Here we look at 13 crystals of space group R-3 that contain oxygen. The table shows their lattice parameter a, shear modulus and Poisson's ratio. We calculated these values with PBE, using the unnamed code.

| crystal | a (Å) | shear modulus (GPa) | Poisson's ratio |
|---|---|---|---|
| KSbO3 | 5.480 | 31 | 0.285 |
| GaIn3O6 | 5.446 | 60 | 0.290 |
| NaNbO3 | 5.384 | 38 | 0.288 |
| HfFeO3 | 5.378 | 26 | 0.421 |
| HfCoO3 | 5.358 | 46 | 0.366 |
| HfNiO3 | 5.341 | 65 | 0.321 |
| MgSnO3 | 5.329 | 73 | 0.278 |
| GaInO3 | 5.298 | 69 | 0.324 |
| Li2NbBiO6 | 5.266 | 75 | 0.240 |
| Li2NbVO6 | 5.138 | 99 | 0.218 |
| MgCuO3 | 5.065 | 63 | 0.310 |
| TiNiO3 | 5.063 | 79 | 0.309 |
| Al3GaO6 | 4.926 | 111 | 0.245 |

Now compare the lattice parameter a with the shear modulus. Crystals with a larger lattice parameter a mostly have a lower shear modulus. This is a tendency, not a strict rule. Here is one exception. The lattice parameter a of MgSnO3 is 5.329 Å, and that of MgCuO3 is 5.065 Å. So MgSnO3 has the larger lattice parameter a. But the shear modulus of MgSnO3 is higher: 73 GPa, compared with 63 GPa for MgCuO3.

Likewise, GaIn3O6 and HfFeO3 do not fit the tendency. The lattice parameter a of GaIn3O6, 5.446 Å, is larger than the 5.378 Å of HfFeO3. Even so, GaIn3O6 has the higher shear modulus. Its value is 60 GPa, while HfFeO3 has 26 GPa. Let us compare averages. The 3 crystals that contain hafnium have a mean shear modulus of 46 GPa. The rest have a mean shear modulus of 70 GPa.